**Computed band gap and ionisation energy for a set of films with (11-20) faces**

The table lists the band gap and ionisation energy of 7 films with (11-20) faces. All values were calculated with revPBE in PySCF 2.15.1. The crystal structures were relaxed beforehand with PBE.

| crystal | crystal structure | film | band gap (eV) | ionisation energy (eV) |
|---|---|---|---|---|
| B2PN(11-20) | R3m | 8.7 Å | 0.3 | 4.83 |
| Cd3SeS2(11-20) | P3m1 | 4.3 Å | 2.2 | 5.83 |
| GaInAsN(11-20) | P3m1 | 3.8 Å | 1.8 | 5.25 |
| Al2GaSb2As(11-20) | P3m1 | 4.3 Å | 1.6 | 5.07 |
| B2SbP(11-20) | P3m1 | 8.7 Å | 0.4 | 4.77 |
| HgZnTe2(11-20) | R3m | 4.5 Å | 1.9 | 5.22 |
| AlInAsP(11-20) | P3m1 | 10.3 Å | 1.3 | 5.12 |

In most cases, a higher ionisation energy goes with a larger band gap. B2PN(11-20) runs against this tendency when compared with B2SbP(11-20). Its ionisation energy is higher, with 4.83 eV as opposed to 4.77 eV. Its band gap, however, is smaller, with 0.3 eV as opposed to 0.4 eV. Averaged over the 3 crystals that contain phosphorus, the band gap is 0.7 eV. For the rest of the table the mean is 1.9 eV.